This table holds maximum atomic spin moment and density of states near the Fermi level for 11 crystals of four elements. The values come from BLYP calculations in SIESTA. Before these calculations, each structure was relaxed with PBE. Mean atomic masses are taken from the formula and were not calculated.

```
crystal,max. spin moment of an atom (μB),DOS within 0.2 eV of the Fermi level (states/eV per atom),mean atomic mass (u)
NaMn2HO5 (Cm),2.8,0.23,24
FeCo3Ni3Pt (P4mm),2.7,1.04,75
Fe5NiGeSn (Amm2),2.4,0.65,66
Mn5NiGeSn (Amm2),2.1,0.86,66
Co2NiPdPt2 (C2/m),1.9,1.10,112
VPbSO2 (P4/mmm),1.1,0.29,64
SrMgVO4 (I4mm),0.8,0.32,32
SrCaVO4 (I4mm),0.8,0.31,35
KLaRu2Se6 (P4/mmm),0.7,1.11,85
SrHfTi2O6 (R32),0.6,0.40,46
TiCoNiAg (P4mm),0.0,0.35,68
```

Maximum atomic spin moment and mean atomic mass show no clear relation in this table. The 3 crystals that contain strontium have a mean maximum atomic spin moment of 0.7 μB, the others one of 1.7 μB. NaMn2HO5 has the largest maximum atomic spin moment in the table (2.8 μB), and TiCoNiAg has the smallest (0.0 μB).